The following data cover 10 films with (110) faces. For each, the table gives the ionisation energy, electron affinity and band gap, calculated with HSEsol in VASP 6.6.1. The crystal structures were relaxed beforehand with PBEsol, a different method from the one used for the values here.

| crystal | crystal structure | film | ionisation energy (eV) | electron affinity (eV) | band gap (eV) |
|---|---|---|---|---|---|
| Li3ICl2(110) | I4/mmm | 13.7 Å | 6.911 | 1.3 | 5.6 |
| K4NiPtH4(110) | P4/mmm | 5.7 Å | 2.775 | 1.5 | 1.2 |
| PbSe(110) | rock salt | 4.3 Å | 5.256 | 3.1 | 2.1 |
| ZnS(110) | – | 10 Å, S at the surface | 6.790 | 3.2 | 3.6 |
| Pb2SeS(110) | P4/mmm | 9.0 Å | 4.683 | 3.6 | 1.1 |
| InP(110) | zinc blende | 10.4 Å | 5.646 | 4.1 | 1.6 |
| SiO2(110) | I-42d | 8.8 Å | 9.444 | 4.1 | 5.4 |
| AlSb(110) | zinc blende | 17.5 Å | 5.321 | 4.1 | 1.2 |
| ZnSnSb2(110) | I-42d | 4.4 Å | 5.221 | 4.2 | 1.0 |
| TlCuSe2(110) | I-42d | 4.1 Å | 5.434 | 4.5 | 0.9 |

As a rule, crystals with a higher ionisation energy also have a larger band gap, though the tendency is not strict. Compare TlCuSe2(110) with K4NiPtH4(110): the ionisation energy of TlCuSe2(110) is higher (5.434 eV against 2.775 eV), while its band gap is smaller (0.9 eV against 1.2 eV). This runs against the tendency.